### Computed values of density, lattice parameter c and maximum zone-centre phonon frequency without LO shift for crystals of the CdI2 type

For this report I calculated the density, lattice parameter c and maximum zone-centre phonon frequency without LO shift of 12 crystals of the CdI2 type with PET-OMat-S, using UPET 0.3.1, and the results are collected in the table.

| crystal | density (g/cm³) | c (Å) | max. phonon at Γ, no LO shift (cm⁻¹) |
|---|---|---|---|
| Ta2Ag | 14.3 | 2.659 | 146 |
| NbMo2 | 9.5 | 2.792 | 230 |
| TaRe2 | 19.1 | 2.799 | 183 |
| Nb2W | 11.7 | 2.834 | 206 |
| V2N | 6.1 | 4.423 | 611 |
| Nb2N | 7.9 | 4.877 | 523 |
| Ta2N | 15.4 | 4.932 | 547 |
| Li2F | 1.5 | 5.058 | 493 |
| Na2F | 1.8 | 5.983 | 220 |
| Al2Cu | 4.4 | 6.221 | 342 |
| VMn2 | 7.6 | 6.276 | 301 |
| Al2Cd | 4.9 | 7.515 | 228 |

The lattice parameter c and the density mostly move in opposite directions: when the lattice parameter c is larger, the density is usually lower. I noticed at least one case that does not fit. With 4.932 Å, the lattice parameter c of Ta2N is larger than the 2.792 Å of NbMo2, but the density of Ta2N is higher, at 15.4 g/cm³ against 9.5 g/cm³. The lattice parameter c is almost equal for Nb2N (4.877 Å) and Ta2N (4.932 Å). Their density, however, differs clearly: 7.9 g/cm³ for Nb2N and 15.4 g/cm³ for Ta2N.